This table gives the change in volume per atom, density of states near the Fermi level and distance to the site's neighbours of 10 point defects in crystals that contain selenium, as obtained from r2SCAN+rVV10 calculations carried out in VASP.

| crystal | crystal structure | defect | change in volume (%) | DOS within 0.4 eV of the Fermi level (states/eV per atom) | mean distance to neighbours (Å) |
|---|---|---|---|---|---|
| Pt4Se7S | Pm | 14.3% As | -5.1 | 0.20 | 2.50 |
| PtSe2 | CdI2 type | Re-doped, cell of 27 atoms | 1.4 | 0.21 | 2.54 |
| TaSnSe4 | P-3m1 | Sb-doped, cell of 24 atoms | 3.8 | 0.22 | 2.76 |
| GeSe2 | CdI2 type | 25% P | -4.9 | 0.27 | 2.39 |
| W3MoTe5Se3 | Pm | As-doped, cell of 24 atoms | -0.8 | 0.27 | 2.56 |
| PtSnSe4 | P-3m1 | W-doped, cell of 24 atoms | -3.5 | 0.28 | 2.54 |
| Pt2Se3S | P3m1 | 16.7% Br | 0.7 | 0.33 | 2.72 |
| TaSe2 | CdI2 type | 25% P, −3% biaxial strain in the (0001) plane | -4.0 | 0.39 | 2.45 |
| Ti4Te3Se3S2 | P3m1 | 25% Sb | 4.1 | 0.50 | 2.73 |
| PdSe | NiAs type | Au-doped, cell of 36 atoms | 0.8 | 0.52 | 2.75 |

The change in volume per atom is largest for Ti4Te3Se3S2 with 25% Sb (4.1 %) and smallest for Pt4Se7S with 14.3% As (-5.1 %). In most cases, a larger distance to the site's neighbours goes together with a larger change in volume per atom. Pt2Se3S with 16.7% Br is an exception to this trend: its distance to the site's neighbours is larger than that of Re-doped PtSe2 (2.72 Å against 2.54 Å), yet its change in volume per atom is smaller (0.7 % against 1.4 %).